### Minimum optical phonon frequency and Young's modulus for a set of crystals of space group C2

Below are 9 crystals of space group C2 with their minimum optical phonon frequency and Young's modulus. I computed every value in UPET 0.3.1 at the PET-OMat-S level.

```json
[
  {"crystal": "TiTaSi2Ge2", "min. optical phonon at Γ (cm⁻¹)": 115.72, "Young's modulus (GPa)": 243.1},
  {"crystal": "HfWSi2Ge2", "min. optical phonon at Γ (cm⁻¹)": 100.64, "Young's modulus (GPa)": 240.2},
  {"crystal": "Ti2TaAl2W3", "min. optical phonon at Γ (cm⁻¹)": 69.53, "Young's modulus (GPa)": 189.5},
  {"crystal": "Co6AsP", "min. optical phonon at Γ (cm⁻¹)": 75.01, "Young's modulus (GPa)": 142.9},
  {"crystal": "LuSbAs", "min. optical phonon at Γ (cm⁻¹)": 24.09, "Young's modulus (GPa)": 85.7},
  {"crystal": "Zn2Pb2As3P", "min. optical phonon at Γ (cm⁻¹)": 48.37, "Young's modulus (GPa)": 63.0},
  {"crystal": "MgAl2Se2S2", "min. optical phonon at Γ (cm⁻¹)": 86.31, "Young's modulus (GPa)": 52.5},
  {"crystal": "Cu6TeSCl2", "min. optical phonon at Γ (cm⁻¹)": 18.22, "Young's modulus (GPa)": 41.1},
  {"crystal": "AlInCdTe2S2", "min. optical phonon at Γ (cm⁻¹)": 47.56, "Young's modulus (GPa)": 39.6}
]
```

Most crystals with a higher minimum optical phonon frequency also come out with a higher Young's modulus. MgAl2Se2S2 has a higher minimum optical phonon frequency than Ti2TaAl2W3 (86.31 cm⁻¹ against 69.53 cm⁻¹), yet its Young's modulus is lower (52.5 GPa against 189.5 GPa). The Young's modulus ranges from 39.6 GPa for AlInCdTe2S2 up to 243.1 GPa for TiTaSi2Ge2. Not every crystal here is known to be makeable. The calculations do not settle this, and some of the structures exist only on paper.